Calculations with HSE06 in the unnamed code gave the band gap, electron affinity and ionisation energy of 6 films that contain chlorine, which are listed in the table. Relaxed structures were taken from prior PBEsol calculations.

```
crystal	crystal structure	film	band gap (eV)	electron affinity (eV)	ionisation energy (eV)
Cs3Rb3IBr2Cl3(100)	Cmm2	8.7 Å	4.7	1.053	5.721
LiCuBrCl(11-20)	P3m1	7.8 Å	4.1	2.374	6.487
Cd2H2BrClO2(11-20)	P3m1	9.2 Å	4.0	3.604	7.599
Cs2TiBr3Cl3(11-20)	R3m	3.7 Å	3.3	4.003	7.256
CuCl(110)	zinc blende	5.6 Å	3.0	3.479	6.476
Ge3Cl(111)	–	10 Å, H-capped, Cl at the surface	1.0	5.365	6.369
```

In most pairs of crystals, the one with the larger electron affinity had the smaller band gap. An example that did not follow was Cd2H2BrClO2(11-20) against CuCl(110). The electron affinity was 3.604 eV for Cd2H2BrClO2(11-20) and 3.479 eV for CuCl(110), yet the band gap of Cd2H2BrClO2(11-20) (4.0 eV) was larger than that of CuCl(110) (3.0 eV). The electron affinity was largest for Ge3Cl(111) and smallest for Cs3Rb3IBr2Cl3(100), with values of 5.365 eV and 1.053 eV.